Calculated mean nearest-neighbour distance, band gap and electron affinity of films that contain oxygen

For 13 films that contain oxygen we have calculated the mean nearest-neighbour distance, band gap and electron affinity with optB88-vdW, using CP2K 2026.2, and the results are collected in the following table.

```
crystal                crystal structure                    film  mean nearest-neighbour distance (Å)  band gap (eV)  electron affinity (eV)
GeO2(0001)                        P3_221                   9.5 Å                                 1.75            3.4                    5.06
Ge5S2O8(001)                           –   9 Å, S at the surface                                 1.81            1.5                    5.59
Ge5Se2O8(001)                          –  9 Å, Se at the surface                                 1.83            1.1                    5.33
LaCO(010)                           C2/m                   4.0 Å                                 1.92            3.6                    1.63
LiNbO3(0001)                         R-3                  14.2 Å                                 1.94            3.9                    3.13
ZrTiO4(001)                     P2_12_12                  11.4 Å                                 1.96            2.5                    2.36
Y2ScAlO6(11-20)                        –   8 Å, O at the surface                                 1.97            3.6                    2.80
HfSnO4(100)                         Cmmm                   6.8 Å                                 2.02            1.6                    6.41
Y6Sc3Al3S4O14(11-20)                   –   8 Å, S at the surface                                 2.03            3.0                    4.50
Y6Sc3Al3Se4O14(11-20)                  –  8 Å, Se at the surface                                 2.05            2.4                    4.55
Hf3Sn3S4O8(010)                        –   7 Å, S at the surface                                 2.12            1.2                    5.76
Hf3Sn3Se4O8(010)                       –  7 Å, Se at the surface                                 2.15            0.4                    5.51
CdO(110)                     zinc blende                   7.3 Å                                 2.16            0.6                    5.32
```

The largest band gap in the table belongs to LiNbO3(0001) (3.9 eV), the smallest to Hf3Sn3Se4O8(010) (0.4 eV). Crystals with a larger electron affinity tend to have a smaller band gap, though the rule is not without exceptions. HfSnO4(100) is an exception: its electron affinity is larger than that of CdO(110) (6.41 eV against 5.32 eV), yet its band gap is larger, 1.6 eV against 0.6 eV. GeO2(0001) and ZrTiO4(001) also do not follow the tendency. With 5.06 eV, the electron affinity of GeO2(0001) is larger than the 2.36 eV of ZrTiO4(001), while the band gap of GeO2(0001), 3.4 eV, is larger than that of ZrTiO4(001), 2.5 eV. It is useful to split the table. The 3 crystals that contain tin average 1.1 eV in band gap, while the others average 2.6 eV.